The table lists the formation energy, density and lattice parameter c of 6 crystals of space group P31m that contain phosphorus. We calculate all values with r2SCAN+D3(BJ) in the unnamed code.

```json
[
  {"crystal": "B6Sb5P", "formation energy (eV/atom)": 0.2066, "density (g/cm³)": 5.9, "c (Å)": 5.937},
  {"crystal": "In6Sb2As3P", "formation energy (eV/atom)": -0.2923, "density (g/cm³)": 5.5, "c (Å)": 7.182},
  {"crystal": "In6SbAs2P3", "formation energy (eV/atom)": -0.3085, "density (g/cm³)": 5.3, "c (Å)": 7.028},
  {"crystal": "B6SbP5", "formation energy (eV/atom)": -0.3102, "density (g/cm³)": 3.8, "c (Å)": 5.405},
  {"crystal": "Zn6P3BrCl2", "formation energy (eV/atom)": -0.5495, "density (g/cm³)": 3.9, "c (Å)": 6.657},
  {"crystal": "Al3Ga2InP6", "formation energy (eV/atom)": -0.5864, "density (g/cm³)": 3.4, "c (Å)": 6.395}
]
```

Most crystals follow one pattern here: the higher the density, the higher the formation energy. Compared with B6SbP5, Zn6P3BrCl2 goes against the trend. It has a higher density, 3.9 g/cm³ instead of 3.8 g/cm³, and still its formation energy of −0.5495 eV/atom is lower than the −0.3102 eV/atom of B6SbP5. The highest formation energy we find is that of B6Sb5P, 0.2066 eV/atom, and the lowest formation energy is that of Al3Ga2InP6, −0.5864 eV/atom.